We calculated the density, volume per atom and density of states near the Fermi level of 9 crystals that contain nitrogen with WC. The runs were done in SIESTA 5.4.2. The table below collects the results.

```
crystal    structure  density (g/cm³)  volume per atom (Å³)  DOS within 0.2 eV of the Fermi level (states/eV per atom)
Zr5C2N3        P-6m2             6.85                 12.65                                                      0.524
TiN        rock salt             5.47                  9.39                                                      0.405
HfTaVN3         P3m1            12.23                 10.24                                                      0.572
Ga3As2N         Imm2             5.53                 18.66                                                      0.037
Sc2BN3        I4/mmm             3.84                 10.29                                                      0.045
NbN          WC type             8.24                 10.77                                                      0.118
HfNb2MoN4       P2/m             9.95                 10.77                                                      0.270
AlInSbN          R3m             5.29                 21.80                                                      0.248
W2MoN3         P-6m2            13.78                 10.16                                                      0.534
```

HfTaVN3 has the highest density of states near the Fermi level in the table, at 0.572 states/eV per atom. Ga3As2N has the lowest, at 0.037 states/eV per atom. A higher density usually goes with a higher density of states near the Fermi level in this set. The trend does not hold for NbN and TiN. NbN has a density of 8.24 g/cm³, which is higher than the 5.47 g/cm³ of TiN. Its density of states near the Fermi level of 0.118 states/eV per atom is still lower than the 0.405 states/eV per atom of TiN. The comparison of Ga3As2N with AlInSbN gives another counterexample. For Ga3As2N, the density is 5.53 g/cm³, and for AlInSbN, it is 5.29 g/cm³. Despite the higher density, Ga3As2N has a density of states near the Fermi level of 0.037 states/eV per atom, which is lower than the 0.248 states/eV per atom of AlInSbN. A similar density does not imply a similar density of states near the Fermi level here. TiN and Ga3As2N have densities of 5.47 g/cm³ and 5.53 g/cm³ but densities of states near the Fermi level of 0.405 states/eV per atom and 0.037 states/eV per atom.

Such calculations leave open whether each of these crystals can be made. Some are so far known only on paper.